Crystals of 5 elements: formation energy, effective electron mass and effective hole mass

For 16 crystals of 5 elements, the table gives the formation energy, effective electron mass and effective hole mass as calculated with r2SCAN using VASP.

```json
[
  {"crystal": "Al3Ga3SbAs3P2", "structure": "P31m", "formation energy (eV/atom)": -0.4994, "electron mass (mₑ)": 0.27, "hole mass (mₑ)": 0.268},
  {"crystal": "MgZnCd2Hg2Te6", "structure": "C2", "formation energy (eV/atom)": -0.5133, "electron mass (mₑ)": 0.08, "hole mass (mₑ)": 0.180},
  {"crystal": "Al3Ga2In3As2P6", "structure": "P1", "formation energy (eV/atom)": -0.5146, "electron mass (mₑ)": 0.20, "hole mass (mₑ)": 0.317},
  {"crystal": "Al3Ga2InAs5P", "structure": "Cm", "formation energy (eV/atom)": -0.5304, "electron mass (mₑ)": 0.11, "hole mass (mₑ)": 0.217},
  {"crystal": "NaGaHg2Se3S", "structure": "Cm", "formation energy (eV/atom)": -0.6263, "electron mass (mₑ)": 0.10, "hole mass (mₑ)": 0.294},
  {"crystal": "GaInCd4Ag2Se8", "structure": "Amm2", "formation energy (eV/atom)": -0.6402, "electron mass (mₑ)": 0.09, "hole mass (mₑ)": 0.249},
  {"crystal": "ScAl4Ga2InP8", "structure": "Pm", "formation energy (eV/atom)": -0.6620, "electron mass (mₑ)": 0.64, "hole mass (mₑ)": 0.418},
  {"crystal": "Zn2Cd2TeSe2S", "structure": "P2", "formation energy (eV/atom)": -0.7219, "electron mass (mₑ)": 0.12, "hole mass (mₑ)": 0.262},
  {"crystal": "Zn4AlGaAg2Se8", "structure": "Amm2", "formation energy (eV/atom)": -0.7343, "electron mass (mₑ)": 0.13, "hole mass (mₑ)": 0.351},
  {"crystal": "KNaAlGaTe4", "structure": "I222", "formation energy (eV/atom)": -0.8283, "electron mass (mₑ)": 0.31, "hole mass (mₑ)": 0.563},
  {"crystal": "Mg3Zn2Cd5Se4S6", "structure": "P1", "formation energy (eV/atom)": -1.0332, "electron mass (mₑ)": 0.18, "hole mass (mₑ)": 0.704},
  {"crystal": "Cs2AgBiI4Br2", "structure": "I4/mmm", "formation energy (eV/atom)": -1.2355, "electron mass (mₑ)": 0.24, "hole mass (mₑ)": 0.350},
  {"crystal": "YSc4Al4GaN10", "structure": "C2", "formation energy (eV/atom)": -1.5772, "electron mass (mₑ)": 0.47, "hole mass (mₑ)": 0.501},
  {"crystal": "CsRb3Li2In2Cl12", "structure": "R3m", "formation energy (eV/atom)": -1.9236, "electron mass (mₑ)": 0.79, "hole mass (mₑ)": 1.610},
  {"crystal": "MgCdWGeO6", "structure": "R3", "formation energy (eV/atom)": -1.9959, "electron mass (mₑ)": 1.20, "hole mass (mₑ)": 1.875},
  {"crystal": "ZrSiGeSnO8", "structure": "Pmmm", "formation energy (eV/atom)": -2.3998, "electron mass (mₑ)": 0.39, "hole mass (mₑ)": 2.180}
]
```

The effective hole mass ranges from 0.180 mₑ for MgZnCd2Hg2Te6 to 2.180 mₑ for ZrSiGeSnO8. A larger effective hole mass mostly goes with a lower formation energy.

One exception is Al3Ga3SbAs3P2. It has a larger effective hole mass than Al3Ga2InAs5P, 0.268 mₑ against 0.217 mₑ, but a higher formation energy, −0.4994 eV/atom against −0.5304 eV/atom. A mean effective hole mass of 0.353 mₑ holds for the 9 crystals that contain gallium, and one of 1.023 mₑ for the others.